We used SevenNet 0.13.0 with SevenNet-l3i5+D3(BJ) to calculate the outward shift of the neighbours and maximum shift of a host atom of 8 oxygen vacancies. The table shows what came out.

```
crystal	crystal structure	defect	mean outward shift of neighbours (Å)	max. shift of a host atom (Å)
Ba2TaAlO6	P4/mmm	O vacancy (next to 1 Al and 1 Ta), cell of 39 atoms	0.21	0.235
La2O3	P-3m1	O vacancy (6-fold site), cell of 29 atoms	0.09	0.101
SrTiO3	I4/mcm	O vacancy (4-fold site), cell of 39 atoms	0.08	0.229
AlGaO3	Cm	O vacancy (site 6 of 6), cell of 29 atoms	-0.06	0.482
MgZn3O4	P3m1	O vacancy (site 1 of 4), cell of 31 atoms	-0.21	0.303
BaCuB2O5	C2	O vacancy (site 1 of 3), cell of 26 atoms	-0.26	0.780
CdO	P4_2/mnm	O vacancy, cell of 31 atoms	-0.31	0.327
AlGaIn2O6	Cm	O vacancy (next to 3 In), cell of 29 atoms	-0.36	0.499
```

Most of the time, the crystals whose maximum shift of a host atom is larger are the ones whose outward shift of the neighbours is smaller. The O vacancy in Ba2TaAlO6 and the O vacancy in La2O3 depart from this pattern. The maximum shift of a host atom is larger for the O vacancy in Ba2TaAlO6 (0.235 Å) than for the O vacancy in La2O3 (0.101 Å), yet the outward shift of the neighbours of the O vacancy in Ba2TaAlO6, at 0.21 Å, is larger than the 0.09 Å found for the O vacancy in La2O3.